The table below lists the ionisation energy and band gap of 9 films with (100) faces, which we calculate with PBE in VASP 6.6.1. The crystal structures used here are relaxed beforehand with PBEsol.

| crystal | crystal structure | film | ionisation energy (eV) | band gap (eV) |
|---|---|---|---|---|
| Ca2ZrGeB2P2(100) | – | 8 Å, Zr at the surface | 3.242 | 0.262 |
| Al2GaInN4(100) | I-4 | 11.4 Å | 4.712 | 0.364 |
| BaBiBrO2(100) | I4mm | 8.1 Å | 4.844 | 2.120 |
| LiAg2Br3(100) | Cmmm | 8.4 Å | 5.003 | 1.002 |
| BaCO3(100) | C2/m | 10.1 Å | 5.219 | 3.848 |
| CuAgS(100) | Cmcm | 7.8 Å | 5.493 | 1.511 |
| Al2O3(100) | C2/m | 22.9 Å | 6.761 | 4.289 |
| HfTiO4(100) | Pmn2_1 | 7.8 Å | 7.368 | 3.929 |
| CaHgF4(100) | Cmmm | 10.9 Å | 7.783 | 1.792 |

The table shows a tendency for band gap and ionisation energy to rise together. One departure is seen for BaBiBrO2(100), whose band gap of 2.120 eV is larger than the 1.511 eV of CuAgS(100), while its ionisation energy of 4.844 eV is lower than the 5.493 eV of CuAgS(100). For ionisation energy, the values run between 3.242 eV for Ca2ZrGeB2P2(100) and 7.783 eV for CaHgF4(100).